## Computed mean nearest-neighbour distance and net spin moment per atom of sheets that contain iodine

Here are mean nearest-neighbour distance and net spin moment per atom for 8 sheets that contain iodine. The calculations used rev-vdW-DF2 and were carried out in VASP.

| crystal | form | mean nearest-neighbour distance (Å) | net moment per atom (μB) |
|---|---|---|---|
| CoI2 | turned 180°, I over I | 2.6466 | 0.333 |
| CrPI | single layer | 2.5050 | 0.667 |
| Fe2AsI | single layer | 2.4960 | 1.218 |
| NiICl | 2 layers | 2.5339 | 0.649 |
| NiIBr | 2 layers | 2.6150 | 0.656 |
| LiAgReI6 | single layer | 2.7927 | 0.333 |
| NiI2 | 3 layers | 2.7210 | 0.659 |
| Na2ReI6 | single layer | 2.8405 | 0.333 |

CrPI and Fe2AsI share almost the same mean nearest-neighbour distance: 2.5050 Å against 2.4960 Å. Their net spin moment per atom differs clearly: 0.667 μB against 1.218 μB. Where the mean nearest-neighbour distance is larger, the net spin moment per atom is usually smaller. Compare NiI2 with NiICl. The mean nearest-neighbour distance of NiI2, 2.7210 Å, is larger than the 2.5339 Å of NiICl. The net spin moment per atom of NiI2, 0.659 μB, is larger than the 0.649 μB of NiICl. This goes against the tendency.